Below are substitution energy and density of states near the Fermi level of 11 point defects in crystals that contain sulfur. All values were calculated with r2SCAN in GPAW.

| crystal | crystal structure | defect | substitution energy (eV) | DOS within 0.4 eV of the Fermi level (states/eV per atom) |
|---|---|---|---|---|
| Hf2S | P6_3/mmc | C-doped, cell of 24 atoms | 2.5 | 0.32 |
| ReMoTe2S2 | Imm2 | In-doped, cell of 24 atoms | 1.2 | 0.37 |
| Nb2CS | P6_3/mmc | Te-doped, cell of 32 atoms | 2.7 | 0.43 |
| PdSbS | P2_13 | Pb-doped, cell of 24 atoms | 0.0 | 0.38 |
| InCuTeS | R3m | Pt-doped, cell of 28 atoms | 0.6 | 0.29 |
| In3Bi3S8 | R-3m | Cd-doped, cell of 28 atoms | −0.5 | 0.20 |
| NbSnS2 | P6_3/mmc | Mn-doped, cell of 32 atoms | 0.0 | 0.33 |
| Cu3AsS4 | P-43m | Sn-doped, cell of 32 atoms | −1.3 | 0.37 |
| KCu4S3 | P4/mmm | I-doped, cell of 32 atoms | 0.1 | 0.41 |
| Cu3SbS4 | I-42m | Bi-doped, cell of 32 atoms | 0.3 | 0.36 |
| Hf3Te2Se2S2 | – | Bi-doped, sheet, cell of 27 atoms | 1.9 | 0.14 |

The highest substitution energy belongs to Te-doped Nb2CS (2.7 eV), the lowest substitution energy to Sn-doped Cu3AsS4 (−1.3 eV). No clear relation between density of states near the Fermi level and substitution energy shows in this table. Substitution energy averages −0.1 eV over the 4 crystals that contain copper and 1.1 eV over the remaining ones. The defects are neutral. Their energies are for atoms exchanged with the pure elements.